Below are the Poisson's ratio and bulk modulus for 16 crystals that contain silver, calculated with SevenNet-l3i5 as implemented in SevenNet 0.13.0.

| crystal | Poisson's ratio | bulk modulus (GPa) |
|---|---|---|
| AgHF2 (R-3m) | 0.45 | 42 |
| InAgS2 (R-3m) | 0.39 | 51 |
| Ag3Bi2SbSe6 (P-3m1) | 0.37 | 56 |
| GdAgPb (P6_3/mmc) | 0.33 | 60 |
| Ag3Au5Sn8 (C2/m) | 0.40 | 65 |
| MgAgF3 (cubic perovskite) | 0.30 | 77 |
| Ca4AgAuO6 (C2/m) | 0.28 | 80 |
| AgBiO2 (R-3m) | 0.41 | 91 |
| Al7Co4Ag3 (P3m1) | 0.38 | 123 |
| CoAgP4 (P2_1/c) | 0.39 | 128 |
| ZnNiAgPd (Cm) | 0.37 | 129 |
| Al2CoAg (P4/mmm) | 0.38 | 129 |
| CoAg (Cmmm) | 0.39 | 140 |
| Co3Ni2Ag (P-3m1) | 0.34 | 181 |
| Mn9AgIr2N3 (P-3m1) | 0.39 | 229 |
| TaAgRu2 (Heusler) | 0.42 | 232 |

There is no obvious connection between the bulk modulus and the Poisson's ratio across these crystals. Of all the entries, AgHF2 shows the highest Poisson's ratio (0.45) and Ca4AgAuO6 the lowest (0.28).